The following table gives the calculated substitution energy, change in volume per atom and distance to the site's neighbours of 10 point defects in crystals that contain oxygen. The calculations were carried out with SevenNet-0+D3(BJ) in SevenNet 0.13.0.

<table>
<tr><th>crystal</th><th>crystal structure</th><th>defect</th><th>substitution energy (eV)</th><th>change in volume (%)</th><th>mean distance to neighbours (Å)</th></tr>
<tr><td>HfNb3O6</td><td>R-3</td><td>As-doped, cell of 40 atoms</td><td>5.81</td><td>2.304</td><td>2.511</td></tr>
<tr><td>Mg5ZnO6</td><td>Cmmm</td><td>Cu-doped, cell of 48 atoms</td><td>4.91</td><td>0.269</td><td>2.155</td></tr>
<tr><td>Y2O3</td><td>C2/m</td><td>Nb-doped, cell of 30 atoms</td><td>4.90</td><td>−1.191</td><td>2.359</td></tr>
<tr><td>NaTi2BiO6</td><td>C2/m</td><td>N-doped, cell of 30 atoms</td><td>4.06</td><td>−1.514</td><td>1.945</td></tr>
<tr><td>MgZnO2</td><td>P-6m2</td><td>Cl-doped, cell of 32 atoms</td><td>3.63</td><td>4.448</td><td>2.311</td></tr>
<tr><td>Ba2LaRuO6</td><td>R-3</td><td>Cl-doped, cell of 30 atoms</td><td>0.90</td><td>3.114</td><td>2.402</td></tr>
<tr><td>Y4ZnP4O</td><td>P-43m</td><td>F-doped, cell of 40 atoms</td><td>−0.09</td><td>0.060</td><td>2.314</td></tr>
<tr><td>TiO2</td><td>P4_2/mnm</td><td>F-doped, −1.2% biaxial strain in the (001) plane, cell of 24 atoms</td><td>−0.50</td><td>0.725</td><td>2.116</td></tr>
<tr><td>Na4SeSO8</td><td>F222</td><td>F-doped, cell of 28 atoms</td><td>−0.66</td><td>1.981</td><td>2.199</td></tr>
<tr><td>LaClO</td><td>P4/nmm</td><td>F-doped, cell of 24 atoms</td><td>−1.11</td><td>−1.057</td><td>3.430</td></tr>
</table>

At one end of the range lies As-doped HfNb3O6, with a substitution energy of 5.81 eV, and at the other end lies F-doped LaClO, with a substitution energy of −1.11 eV. Within this set of crystals, the substitution energy shows no evident dependence on the distance to the site's neighbours. A nearly equal distance to the site's neighbours is found for Nb-doped Y2O3 (2.359 Å) and Cl-doped Ba2LaRuO6 (2.402 Å), whereas the substitution energy is 4.90 eV for the former and 0.90 eV for the latter.

All defects are taken to be neutral. Their energies are given for atoms exchanged with the pure elements.